**Values of band gaps for crystals with the half-Heusler structure**

The table lists the band gaps of 12 crystals with the half-Heusler structure, calculated with PBEsol in FLEUR MaX-R8.1. The atomic positions and cell shapes come from an earlier relaxation with r2SCAN. Mean atomic mass: computed from the formula, independent of the calculations.

| crystal | band gap (eV) | mean atomic mass (u) |
|---|---|---|
| YOF | 5.712 | 41.30 |
| HfRhBi | 0.156 | 163.46 |
| ZrAlAu | 0.464 | 105.06 |
| HfAlAu | 0.649 | 134.15 |
| LuNiSb | 0.203 | 118.47 |
| LiTlC | 0.000 | 74.44 |
| LaPtSn | 0.000 | 150.90 |
| NbRhSn | 0.670 | 104.84 |
| ZrGaAu | 0.616 | 119.31 |
| TiAlCo | 0.000 | 44.59 |
| NaSrAs | 1.214 | 61.84 |
| MgCuSb | 0.000 | 69.87 |

Within this set, the mean atomic mass gives no useful indication of the band gap.

The band gaps obtained with PBEsol are as a rule smaller than measured band gaps.